The change in volume per atom and distance to the site's neighbours of point defects in crystals that contain tellurium, as calculated

Below are the change in volume per atom and distance to the site's neighbours of 14 point defects in crystals that contain tellurium, all calculated with PET-OMAD-S in UPET 0.3.1.

| crystal | crystal structure | defect | change in volume (%) | mean distance to neighbours (Å) |
|---|---|---|---|---|
| Hg4TeS3 | P-4m2 | 12.5% Bi | 4.054 | 2.717 |
| Cu2TeSe | P3m1 | 16.7% Cl | 2.582 | 2.617 |
| Mg3ZnTe2S2 | Cmm2 | Br-doped, cell of 32 atoms | 2.581 | 2.928 |
| MgZn2Te2Se | Cm | 16.7% Cl | 1.969 | 2.935 |
| ZnTe | I-4m2 | 12.5% I, −1.2% biaxial strain in the (001) plane | 1.731 | 2.841 |
| GaInTe2 | P4/mmm | 12.5% Pb | 1.190 | 3.083 |
| CdHgTeSe | R3m | In-doped, cell of 28 atoms | 0.685 | 2.748 |
| HgZnTe2 | P-4m2 | 6.25% Bi | 0.341 | 2.722 |
| GeSn4Te4Se | Cm | In-doped, cell of 30 atoms | -0.614 | 3.102 |
| Cd4Te2SeS | Pmm2 | 6.25% Ag | -0.663 | 2.662 |
| Cu2HgSiTe4 | I-42m | Au-doped, cell of 40 atoms | -0.846 | 2.716 |
| Ag2SnTe2Se | Cm | Cu-doped, cell of 36 atoms | -1.231 | 2.524 |
| PtBiTe | P2_13 | 25% W | -1.746 | 2.505 |
| BiSbTe3 | Immm | 16.7% As | -3.203 | 3.050 |

I can't see any clear relation between the change in volume per atom and the distance to the site's neighbours in this table.